Using VASP 6.6.1 with r2SCAN-L, density, volume per atom and band gap were calculated for 6 crystals of 5 elements. The table gives the results. The column for mean atomic mass is taken from the formula of each crystal.

```
crystal       structure  density (g/cm³)  volume per atom (Å³)  mean atomic mass (u)  band gap (eV)
Cu2AgC3S3N3          Cm              3.0                  18.8                 34.10          2.218
CuAg2C3S3N3          Cm              3.0                  20.7                 37.79          2.180
ZnAlCdAgS4          I-4              4.2                  21.8                 55.11          1.858
CdCuAgSnSe4         I-4              5.6                  26.6                 89.80          0.000
GaInAg2TeSe3         P1              5.6                  28.2                 95.60          0.474
CdCuAgGeTe4         I-4              5.8                  30.8                108.36          0.000
```

Ranking the crystals by mean atomic mass gives the same sequence as ranking them by volume per atom, entry for entry. Averaged over the 3 crystals that contain sulfur, the volume per atom is 20.4 Å³, against 28.5 Å³ for the rest.